**Minimum optical phonon frequency, longitudinal speed of sound and shear modulus for a set of crystals that contain carbon**

For 8 crystals that contain carbon I computed the minimum optical phonon frequency, longitudinal speed of sound and shear modulus with PET-OMat-S in UPET 0.3.1, and the results are collected in the table below.

| crystal | structure | min. optical phonon at Γ (cm⁻¹) | longitudinal speed of sound (km/s) | shear modulus (GPa) |
|---|---|---|---|---|
| Si3C | P-4m2 | 216.00 | 9.151 | 76 |
| ZrNb3C2 | Cm | 151.95 | 6.039 | 66 |
| Si7PbC8 | P3m1 | 56.84 | 9.077 | 146 |
| Ta2NbC3 | P-6 | 110.98 | 6.110 | 120 |
| Cr3FeC4 | Pmmm | 108.97 | 8.871 | 168 |
| TaV2CrC4 | C2/m | -70.34 | 7.519 | 164 |
| Nb3AlC2N2 | Cm | 127.74 | 7.608 | 108 |
| TaVC2 | I4_1/amd | 118.29 | 7.189 | 180 |

There is a general tendency for the shear modulus to be lower where the minimum optical phonon frequency is higher, with some exceptions. This does not hold for TaVC2 and Si7PbC8: the minimum optical phonon frequency of TaVC2 is higher (118.29 cm⁻¹ compared with 56.84 cm⁻¹), but its shear modulus is higher, 180 GPa against 146 GPa. Ta2NbC3 and Cr3FeC4 are close in minimum optical phonon frequency (110.98 cm⁻¹ compared with 108.97 cm⁻¹) while their shear modulus values, 120 GPa and 168 GPa, are well apart.

In the phonon table, any negative frequency should be read as an imaginary one. An imaginary frequency means the structure is not stable in this form.